**A table of strontium vacancies with their defect formation energy, density of states near the Fermi level, maximum shift of a host atom and outward shift of the neighbours**

For 11 strontium vacancies, the defect formation energy, density of states near the Fermi level, maximum shift of a host atom and outward shift of the neighbours were calculated with r2SCAN, using the unnamed plane-wave code, and are collected in the table that follows.

| crystal | crystal structure | defect | defect formation energy (eV) | DOS within 0.4 eV of the Fermi level (states/eV per atom) | max. shift of a host atom (Å) | mean outward shift of neighbours (Å) |
|---|---|---|---|---|---|---|
| SrCu2O3 | Cmmm | Sr vacancy, cell of 35 atoms | 6.30 | 0.28 | 0.20 | 0.14 |
| Sr4AlMoO8 | Cmmm | Sr vacancy (site 1 of 2), cell of 27 atoms | 4.47 | 0.00 | 0.19 | 0.09 |
| Sr3NbAl2O9 | P-3m1 | Sr vacancy (site 2 of 2), cell of 44 atoms | 9.65 | 0.44 | 0.10 | 0.06 |
| Sr2AlMoO6 | Fm-3m | Sr vacancy, cell of 39 atoms | 4.71 | 0.26 | 0.07 | 0.05 |
| Ba2SrSi6 | P-1 | Sr vacancy, cell of 35 atoms | 2.59 | 0.29 | 0.11 | 0.00 |
| SrNi2Ge | P6_3/mmc | Sr vacancy, cell of 31 atoms | 2.75 | 0.58 | 0.15 | 0.00 |
| SrCu4As2 | R-3m | Sr vacancy, cell of 27 atoms | 2.93 | 0.22 | 0.11 | -0.02 |
| SrCu2Sb2 | P4/nmm | Sr vacancy, cell of 29 atoms | 3.57 | 0.33 | 0.05 | -0.02 |
| SrAu5 | P6/mmm | Sr vacancy, cell of 53 atoms | 0.30 | 0.31 | 0.19 | -0.03 |
| SrAlGe | P-6m2 | Sr vacancy, cell of 23 atoms | 2.61 | 0.28 | 0.51 | -0.15 |
| Ba2Sr7 | P-3m1 | Sr vacancy (next to 3 Ba and 5 Sr), cell of 35 atoms | 0.94 | 1.46 | 0.29 | -0.17 |

Of the crystals in the table, the Sr vacancy in SrCu2O3 has the largest outward shift of the neighbours, at 0.14 Å, and the Sr vacancy in Ba2Sr7 the smallest, at -0.17 Å. A general tendency may be observed here: the larger the outward shift of the neighbours, the higher, as a rule, the defect formation energy.

The tendency does not hold in every case. Compare the Sr vacancy in Ba2SrSi6 and the Sr vacancy in SrCu4As2: the former has the larger outward shift of the neighbours (0.00 Å against -0.02 Å), but its defect formation energy is lower (2.59 eV against 2.93 eV). A second exception is found in the Sr vacancy in SrNi2Ge and the Sr vacancy in SrCu2Sb2: the Sr vacancy in SrNi2Ge has the larger outward shift of the neighbours (0.00 Å against -0.02 Å), yet its defect formation energy of 2.75 eV is lower than that of the Sr vacancy in SrCu2Sb2, which is 3.57 eV. For the 4 crystals that contain oxygen, the mean outward shift of the neighbours amounts to 0.09 Å, compared with -0.06 Å for the remainder of the table.

We treat the defects as neutral and give their energies for the exchange of atoms with the pure elements.